# Worked example: minimum direct gaps of crystals of space group P3_121

Consider the following 9 crystals of space group P3_121. Their minimum direct gaps were calculated using GPAW at the PBE level, and the results are given in the table. It should be borne in mind that the atomic positions and cell shapes come from a prior relaxation with PBEsol. The mean atomic mass is simply worked out from the formula, and so stands apart from the calculated values.

```
crystal    minimum direct gap (eV)  mean atomic mass (u)
BeF2                          8.46                  15.7
CO2                           6.43                  14.7
AlNO4                         5.81                  17.5
SrLi2SiO4                     5.09                  24.2
HfO2                          4.61                  70.2
GeO2                          3.51                  34.9
GaAsO4                        3.29                  34.8
Li2SiPbO4                     3.21                  39.1
InAsO4                        2.59                  42.3
```

Crystals with a higher mean atomic mass tend, on the whole, to have a smaller minimum direct gap. Compare HfO2 with GaAsO4. The mean atomic mass of HfO2 is higher (70.2 u against 34.8 u), while its minimum direct gap is larger (4.61 eV against 3.29 eV). No crystal in the table exceeds the minimum direct gap of BeF2, which is 8.46 eV, and none falls below that of InAsO4, which is 2.59 eV.